**Mean nearest-neighbour distance and surface energy in films with (001) faces**

Calculations with r2SCAN in VASP give the mean nearest-neighbour distance and surface energy shown here. The set holds 16 films with (001) faces.

| crystal | crystal structure | film | mean nearest-neighbour distance (Å) | surface energy (J/m²) |
|---|---|---|---|---|
| Sr2VO4(001) | I4/mmm | 6.3 Å | 2.136 | 0.73 |
| CaSe(001) | rock salt | 8.8 Å | 2.934 | 0.45 |
| BaWO4(001) | I4_1/a | 6.3 Å | 1.944 | 0.43 |
| Ti3CN2(001) | I4/mmm | 6.4 Å | 2.082 | 1.35 |
| TiSiGe(001) | P2/c | 8.4 Å | 2.482 | 1.73 |
| CaBi2(001) | Cmcm | 9.0 Å | 3.125 | 0.48 |
| MgZn2(001) | C2/c | 7.2 Å | 2.732 | 0.53 |
| TaNi3(001) | Pmmn | 4.5 Å | 2.447 | 2.81 |
| GeO2(001) | P4_12_12 | 5.4 Å | 1.697 | 1.71 |
| BiPO4(001) | Cmcm | 10.8 Å | 1.666 | 0.41 |
| CsCl(001) | rock salt | 7.1 Å | 3.424 | 0.11 |
| ZrTiO4(001) | C2/m | 14.4 Å | 1.928 | 1.39 |
| Al3Ru2(001) | I4/mmm | 21.4 Å | 2.527 | 1.40 |
| W2MoSi6(001) | C222 | 6.6 Å | 2.512 | 2.17 |
| Ag2Te(001) | P2_1/c | 15.2 Å | 2.807 | 0.42 |
| IrW(001) | Pmma | 9.6 Å | 2.701 | 2.69 |

Surface energy and mean nearest-neighbour distance do not follow each other in any clear way in this set. By surface energy, TiSiGe(001) and GeO2(001) are almost equal (1.73 J/m² and 1.71 J/m²). By mean nearest-neighbour distance, they are not: 2.482 Å against 1.697 Å.